We calculated the mean nearest-neighbour distance, formation energy and lattice parameter c of 6 crystals of space group P4 that contain oxygen with PBEsol in the unnamed code and list the results below.

| crystal | mean nearest-neighbour distance (Å) | formation energy (eV/atom) | c (Å) |
|---|---|---|---|
| MoSe3O12 | 1.708 | −0.627 | 9.128 |
| Cr2WTeO12 | 1.765 | −1.464 | 7.712 |
| CrWMoTeO12 | 1.811 | −1.568 | 7.698 |
| WMo2TeO12 | 1.852 | −1.721 | 7.698 |
| WMo3O12 | 1.805 | −2.021 | 8.047 |
| W3MoO12 | 1.818 | −2.140 | 7.922 |

Ordered by lattice parameter c, the crystals fall roughly into the reverse order of mean nearest-neighbour distance. Compared with Cr2WTeO12, WMo3O12 has a larger lattice parameter c (8.047 Å against 7.712 Å) but a larger mean nearest-neighbour distance (1.805 Å against 1.765 Å), contrary to the trend.